# Band gap, mean nearest-neighbour distance and electron affinity of films with (11-20) faces

Calculations with LDA in SIESTA were carried out for 10 films with (11-20) faces, and the resulting band gap, mean nearest-neighbour distance and electron affinity are collected in the table.

| crystal | crystal structure | film | band gap (eV) | mean nearest-neighbour distance (Å) | electron affinity (eV) |
|---|---|---|---|---|---|
| GeSn2C(11-20) | R3m | 7.8 Å | 0.15 | 2.280 | 4.255 |
| ZnSnN2(11-20) | R3m | 6.8 Å | 0.25 | 1.964 | 5.126 |
| MgPbTeSe(11-20) | R3m | 6.4 Å | 0.44 | 2.744 | 4.145 |
| GeTe(11-20) | – | 13 Å, Ge at the surface | 0.69 | 2.786 | 4.374 |
| Sc2SeC(11-20) | R3m | 5.6 Å | 0.90 | 2.183 | 2.656 |
| Ba2PCl(11-20) | R-3m | 4.6 Å | 1.87 | 2.944 | 0.889 |
| MgZnSeS(11-20) | P3m1 | 16.1 Å | 2.36 | 2.380 | 3.670 |
| SrCdF4(11-20) | R-3m | 7.9 Å | 4.08 | 2.280 | 2.686 |
| NaBiF4(11-20) | R-3m | 4.0 Å | 4.23 | 2.208 | 2.652 |
| KYF4(11-20) | R-3m | 7.9 Å | 6.76 | 2.213 | 1.007 |

The largest mean nearest-neighbour distance in the table is found for Ba2PCl(11-20) (2.944 Å), and the smallest mean nearest-neighbour distance for ZnSnN2(11-20) (1.964 Å). No consistent tendency linking mean nearest-neighbour distance to electron affinity can be made out from these data.